Table of electron affinity, ionisation energy and band gap for films that contain phosphorus

This table contains 13 films that contain phosphorus together with their electron affinity, ionisation energy and band gap. None of the values were taken from elsewhere, since I calculated all of them with HSEsol in VASP. The crystal structures used here had already been relaxed with PBEsol.

| crystal | crystal structure | film | electron affinity (eV) | ionisation energy (eV) | band gap (eV) |
|---|---|---|---|---|---|
| Ca2ZrGeB2P2(100) | – | 8 Å, Zr at the surface | 3.047 | 3.493 | 0.4 |
| GaInBP3(11-20) | P3m1 | 5.6 Å | 4.826 | 5.408 | 0.6 |
| Ga3SbAsP(11-20) | P3m1 | 6.1 Å | 4.711 | 5.437 | 0.7 |
| In3Sb2P(010) | Imm2 | 20.1 Å | 4.192 | 4.988 | 0.8 |
| Al4SbAs2P(11-20) | R3m | 10.2 Å | 4.468 | 5.453 | 1.0 |
| Mg3P2(11-20) | P-3m1 | 6.2 Å | 3.745 | 5.035 | 1.3 |
| In20As3P15N2(11-20) | – | 10 Å, N at the surface | 4.098 | 5.490 | 1.4 |
| In3SbAsP(11-20) | P3m1 | 8.7 Å | 3.799 | 5.306 | 1.5 |
| AlGaPN(11-20) | P3m1 | 8.7 Å | 3.836 | 5.429 | 1.6 |
| In3As2P(11-20) | P3m1 | 8.5 Å | 3.837 | 5.475 | 1.6 |
| Al2AsP(11-20) | R3m | 11.8 Å | 4.305 | 6.005 | 1.7 |
| Ge15P2N18(0001) | – | 8 Å, P at the surface | 4.508 | 6.606 | 2.1 |
| Sc5Al5In10P4N16(010) | – | 8 Å, P at the surface | 4.127 | 6.231 | 2.1 |

Crystals with a higher ionisation energy mostly have a larger band gap as well, though this is a tendency and not a strict rule. I noticed at least one case that does not fit. With 5.437 eV, the ionisation energy of Ga3SbAsP(11-20) is higher than the 5.035 eV of Mg3P2(11-20), but the band gap of Ga3SbAsP(11-20) is smaller, at 0.7 eV against 1.3 eV.